## Table: minimum direct gaps of crystals that contain nitrogen

This table covers 14 crystals that contain nitrogen. It shows minimum direct gaps. These were computed with r2SCAN, using GPAW 26.7.0. The crystal structures were relaxed beforehand with PBE. Mean atomic mass comes from the formula alone. No calculation is needed.

| crystal | structure | minimum direct gap (eV) | mean atomic mass (u) |
|---|---|---|---|
| B5P3N2 | Imm2 | 1.0 | 17.5 |
| Al5BN6 | R3 | 4.9 | 19.1 |
| MgSiN2 | P-6m2 | 0.9 | 20.1 |
| Al3BP2N2 | Pm | 1.1 | 22.7 |
| ScAlN2 | P4/mmm | 1.2 | 25.0 |
| ScAl2GaN4 | Pm | 3.8 | 28.1 |
| YAl2N3 | P-3m1 | 1.9 | 30.8 |
| ScGaN2 | Cm | 2.6 | 35.7 |
| Ga3AlN4 | Cm | 2.8 | 36.5 |
| Al3Ga3P5N | Cm | 0.4 | 38.2 |
| YScGa4N6 | Cm | 3.1 | 41.4 |
| ScAlIn2N4 | P3m1 | 1.2 | 44.7 |
| ScInN2 | P4/mmm | 1.2 | 46.9 |
| GeSnN2 | Ima2 | 1.8 | 54.8 |

Al5BN6 has the largest minimum direct gap, at 4.9 eV. Al3Ga3P5N has the smallest, at 0.4 eV. Sorting by minimum direct gap gives no clear order in mean atomic mass. The two look unrelated in this set. 3 crystals here contain phosphorus. Their mean minimum direct gap is 0.8 eV. For the others, it is 2.3 eV.